Here are volume per atom and density for 10 crystals of space group P3m1. Every value was calculated with PBEsol, using GPAW 26.7.0.

| crystal | volume per atom (Å³) | density (g/cm³) |
|---|---|---|
| AlGa3Sb4 | 28.7 | 5.2 |
| Si3Sn5 | 28.5 | 4.9 |
| CdSnP2 | 25.2 | 4.8 |
| AlIn2P3 | 23.6 | 4.1 |
| BeCdSeS | 20.5 | 4.7 |
| Ni2SeS | 16.6 | 5.7 |
| TiAlIr | 14.9 | 9.9 |
| Si3GeSnC3 | 14.0 | 4.6 |
| TaV2SiC2 | 11.2 | 8.3 |
| NbSi7C8 | 10.8 | 3.7 |

For NbSi7C8 the volume per atom is 10.8 Å³, the smallest in the set, whereas AlGa3Sb4 reaches 28.7 Å³, the largest. No clear trend links density to volume per atom in this set. For reference, density equals mean atomic mass over volume per atom, and with u and Å³ a factor of 1.6605 converts the result to g/cm³. If you take the 3 crystals that contain carbon, their volume per atom averages 12.0 Å³, while the rest come to 22.6 Å³.